For this table I ran SIESTA 5.4.2 with vdW-DF-C09 on 18 crystals that contain selenium and took their elastic constant C11 and band gap from the output. Unlike the other columns, the mean atomic mass needs no calculation. The formula determines it.

| crystal | structure | mean atomic mass (u) | C11 (GPa) | band gap (eV) |
|---|---|---|---|---|
| Cs2HgSe | Heusler | 136.3 | 30 | 1.8 |
| K2Se | antifluorite | 52.4 | 32 | 2.2 |
| CsKCdSe2 | P-4m2 | 88.5 | 36 | 0.8 |
| MgSe | zinc blende | 51.6 | 59 | 2.7 |
| HgSe | zinc blende | 139.8 | 60 | 0.0 |
| CdSe | zinc blende | 95.7 | 63 | 0.6 |
| Li2Se | antifluorite | 31.0 | 64 | 3.2 |
| AlGaSe5 | I-4 | 70.2 | 65 | 1.6 |
| GaSbTe2Se | R3m | 105.1 | 68 | 0.0 |
| Al2TeSe | R3m | 65.1 | 82 | 1.0 |
| Zn2TeSe | P3m1 | 84.3 | 94 | 0.7 |
| Ge3Te2Se | P3m1 | 92.0 | 115 | 0.6 |
| PdSe2 | Pa-3 | 88.1 | 121 | 0.0 |
| HfSeS | P-3m1 | 96.5 | 134 | 0.3 |
| CaSn3Se4 | Pm-3m | 89.0 | 137 | 0.0 |
| NbSe2 | P6_3/mmc | 83.6 | 146 | 0.0 |
| PtSe2 | CdI2 type | 117.7 | 174 | 0.0 |
| PtSeS | P-3m1 | 102.0 | 199 | 0.0 |

Where the elastic constant C11 is higher, the band gap is mostly smaller. An exception I noticed is Zn2TeSe: its elastic constant C11 of 94 GPa is above the 60 GPa of HgSe, but its band gap, 0.7 eV, is larger than the 0.0 eV I get for HgSe. I get the highest elastic constant C11 for PtSeS (199 GPa) and the lowest elastic constant C11 for Cs2HgSe (30 GPa).